Crystals that contain aluminium: mean nearest-neighbour distances

This table covers 17 crystals that contain aluminium. Its columns hold the mean nearest-neighbour distances, which we obtain from SevenNet-l3i5 calculations in SevenNet. The formula gives the mean atomic mass directly, independent of the calculations.

```json
[
  {"crystal": "Mg3Al2Si3N8 (Pm)", "mean atomic mass (u)": 20, "mean nearest-neighbour distance (Å)": 1.8241},
  {"crystal": "CaLiAlF6 (P312)", "mean atomic mass (u)": 21, "mean nearest-neighbour distance (Å)": 1.9082},
  {"crystal": "ScAl2N3 (P-3m1)", "mean atomic mass (u)": 23, "mean nearest-neighbour distance (Å)": 1.9963},
  {"crystal": "Al3GaO6 (R-3)", "mean atomic mass (u)": 25, "mean nearest-neighbour distance (Å)": 1.8784},
  {"crystal": "Al3Ga3PN5 (P1)", "mean atomic mass (u)": 33, "mean nearest-neighbour distance (Å)": 1.9554},
  {"crystal": "ScAl2InN4 (Cmmm)", "mean atomic mass (u)": 34, "mean nearest-neighbour distance (Å)": 2.1803},
  {"crystal": "Ti3Al5 (Pmmm)", "mean atomic mass (u)": 35, "mean nearest-neighbour distance (Å)": 2.7653},
  {"crystal": "Nb3Al2GaN8 (Pm)", "mean atomic mass (u)": 37, "mean nearest-neighbour distance (Å)": 1.8882},
  {"crystal": "AlGa2InO6 (Cm)", "mean atomic mass (u)": 38, "mean nearest-neighbour distance (Å)": 1.9052},
  {"crystal": "Al3Ga3AsP5 (P1)", "mean atomic mass (u)": 43, "mean nearest-neighbour distance (Å)": 2.3819},
  {"crystal": "Al3Ag (C2/m)", "mean atomic mass (u)": 47, "mean nearest-neighbour distance (Å)": 2.7886},
  {"crystal": "Al2Mo (CdI2 type)", "mean atomic mass (u)": 50, "mean nearest-neighbour distance (Å)": 2.6145},
  {"crystal": "Al6Co2Pt (P4/mmm)", "mean atomic mass (u)": 53, "mean nearest-neighbour distance (Å)": 2.4632},
  {"crystal": "AlCu3 (Fm-3m)", "mean atomic mass (u)": 54, "mean nearest-neighbour distance (Å)": 2.5265},
  {"crystal": "Al3Ir (R-3m)", "mean atomic mass (u)": 68, "mean nearest-neighbour distance (Å)": 2.6269},
  {"crystal": "AlAuS2 (I-42d)", "mean atomic mass (u)": 72, "mean nearest-neighbour distance (Å)": 2.3573},
  {"crystal": "AlSb (wurtzite)", "mean atomic mass (u)": 74, "mean nearest-neighbour distance (Å)": 2.6941}
]
```

We find the largest mean nearest-neighbour distance for Al3Ag, at 2.7886 Å, and the smallest mean nearest-neighbour distance for Mg3Al2Si3N8, at 1.8241 Å. Crystals with a larger mean nearest-neighbour distance mostly have a higher mean atomic mass as well.

Ti3Al5 and AlAuS2 break the tendency. The mean nearest-neighbour distance is larger for Ti3Al5 (2.7653 Å, against 2.3573 Å), while the mean atomic mass is lower for Ti3Al5 (35 u, against 72 u). For Al3Ga3AsP5 and AlAuS2, the mean nearest-neighbour distance is almost equal at 2.3819 Å and 2.3573 Å, whereas the mean atomic mass comes to 43 u and 72 u.